## Table: lattice parameter c, mean nearest-neighbour distance and band gap for crystals of space group Cmm2 that contain arsenic

For 7 crystals of space group Cmm2 that contain arsenic I calculated the lattice parameter c, mean nearest-neighbour distance and band gap with PBEsol, using GPAW, and the following table sets out the results. As a rule, the band gaps I get from PBEsol are smaller than those measured.

```
crystal       c (Å)  mean nearest-neighbour distance (Å)  band gap (eV)
TaCu3As2I2     5.83                                2.453          0.418
Al3GaSb2As2    5.92                                2.529          0.423
AlIn3Sb2As2    6.20                                2.603          0.000
KNaMn2Fe2As4   5.17                                2.527          0.000
Al2In2Sb3As    6.21                                2.611          0.255
Cu3AsSe2S2     5.41                                2.292          0.000
AlB3Sb2As2     5.26                                2.216          0.000
```

If we sort the table by lattice parameter c, KNaMn2Fe2As4 comes at one end with 5.17 Å and Al2In2Sb3As at the other with 6.21 Å. On the whole, crystals with a larger lattice parameter c also have a larger mean nearest-neighbour distance, though the rule is not strict.

I would point to Cu3AsSe2S2 and KNaMn2Fe2As4 as a case that goes against this. Although Cu3AsSe2S2 has the larger lattice parameter c (5.41 Å, compared with 5.17 Å), its mean nearest-neighbour distance (2.292 Å) is smaller than that of KNaMn2Fe2As4 (2.527 Å). Among the 4 crystals that contain antimony, the lattice parameter c averages 5.90 Å. Among the others it averages 5.47 Å.